This table collects calculated Fermi velocity, density of states near the Fermi level and mean nearest-neighbour distance for 8 crystals of space group Pmmm, obtained with PBE in VASP. The mean atomic mass follows from the chemical formula alone.

```
crystal   mean Fermi velocity (×10⁵ m/s)  DOS within 0.2 eV of the Fermi level (states/eV per atom)  mean atomic mass (u)  mean nearest-neighbour distance (Å)
Ni2CuIr                            2.002                                                       1.44                  93.3                                2.568
TiVGe2                             3.605                                                       0.75                  61.0                                2.593
TaNbSiGe                           7.108                                                       0.48                  93.6                                2.629
CoCu3                              2.889                                                       0.87                  62.4                                2.499
HfTiSiGe                           3.829                                                       0.53                  81.8                                2.702
MnPdPtRu                           3.314                                                       1.11                 114.4                                2.718
MnFeCoNi                           2.379                                                       0.95                  57.1                                2.476
TiTaAlCo                           3.379                                                       1.05                  78.7                                2.689
```

The values of mean nearest-neighbour distance span from 2.718 Å for MnPdPtRu down to 2.476 Å for MnFeCoNi. In general, the mean nearest-neighbour distance is larger where the mean atomic mass is higher. Ni2CuIr and TiTaAlCo are one exception to this tendency: Ni2CuIr has the higher mean atomic mass (93.3 u against 78.7 u), yet its mean nearest-neighbour distance is smaller (2.568 Å against 2.689 Å).